## Calculated surface energy and mean nearest-neighbour distance of films with (100) faces that contain arsenic

For 17 films with (100) faces that contain arsenic, the table reports the surface energy and mean nearest-neighbour distance. All entries come from SevenNet-l3i5 calculations that we run in SevenNet.

| crystal | crystal structure | film | surface energy (J/m²) | mean nearest-neighbour distance (Å) |
|---|---|---|---|---|
| Al2In3Sb3As2(100) | Imm2 | 8.9 Å | 0.39 | 2.6635 |
| BaPd2As2(100) | I4/mmm | 4.5 Å | 0.39 | 2.6120 |
| AlIn2SbAs2(100) | Imm2 | 4.4 Å | 0.38 | 2.6092 |
| NbAs2(100) | C2/m | 8.1 Å | 1.15 | 2.5982 |
| AlIn2As3(100) | I-4m2 | 4.2 Å | 0.43 | 2.5624 |
| GaIn2As3(100) | Imm2 | 8.4 Å | 0.44 | 2.5423 |
| BaMnCoAs2(100) | I-4m2 | 6.0 Å | 0.64 | 2.5063 |
| Al3SbAs2(100) | Imm2 | 8.3 Å | 0.57 | 2.5045 |
| CaCoAgAs2(100) | I-4m2 | 4.1 Å | 0.51 | 2.4815 |
| AlGa2SbAs2(100) | Pmn2_1 | 4.1 Å | 0.46 | 2.4716 |
| SrZnAsF(100) | P4/nmm | 8.1 Å | 0.56 | 2.4703 |
| LiFeAs(100) | P4/nmm | 3.8 Å | 1.01 | 2.4388 |
| BaFe2AsP(100) | I4mm | 7.8 Å | 0.89 | 2.4120 |
| Fe2As(100) | P4/nmm | 8.9 Å | 1.05 | 2.3914 |
| AlGa2As2P(100) | Imm2 | 6.0 Å | 0.70 | 2.3890 |
| FeAs2(100) | Pnnm | 7.9 Å | 1.61 | 2.3535 |
| BaNi2AsP(100) | I4mm | 4.0 Å | 0.65 | 2.3530 |

- The largest mean nearest-neighbour distance belongs to Al2In3Sb3As2(100) (2.6635 Å) and the smallest mean nearest-neighbour distance to BaNi2AsP(100) (2.3530 Å).
- The surface energy and the mean nearest-neighbour distance run in opposite directions: where the surface energy is higher, the mean nearest-neighbour distance is usually smaller.
- The trend does not hold for NbAs2(100) and SrZnAsF(100). Although the surface energy of NbAs2(100) is higher (1.15 J/m² against 0.56 J/m²), its mean nearest-neighbour distance is larger (2.5982 Å against 2.4703 Å).